Shear modulus and band gap of crystals that contain sodium

The table we put together listed the shear modulus and band gap of 11 crystals that contain sodium, all calculated with PBEsol in VASP.

| crystal | structure | shear modulus (GPa) | band gap (eV) |
|---|---|---|---|
| NaTaO3 | P4/mbm | 115.2 | 2.257 |
| BaNaTa2O6 | P4/mmm | 109.8 | 0.000 |
| NaTi2BiO6 | P4/mmm | 89.2 | 1.943 |
| NaMnH3 | cubic perovskite | 34.7 | 0.258 |
| NaSrP | P-62m | 30.6 | 1.252 |
| Na2Mg2CS | P4mm | 24.0 | 0.656 |
| Rb2NaInF6 | Fm-3m | 22.9 | 5.419 |
| NaLi2Pb | Heusler | 16.1 | 0.000 |
| NaCd3 | Cu3Au type | 13.5 | 0.000 |
| NaCl | P6_3/mmc | 5.8 | 4.728 |
| KNa3 | Fm-3m | 2.2 | 0.000 |

We looked for a link between band gap and shear modulus and, for these crystals, did not find a clear one.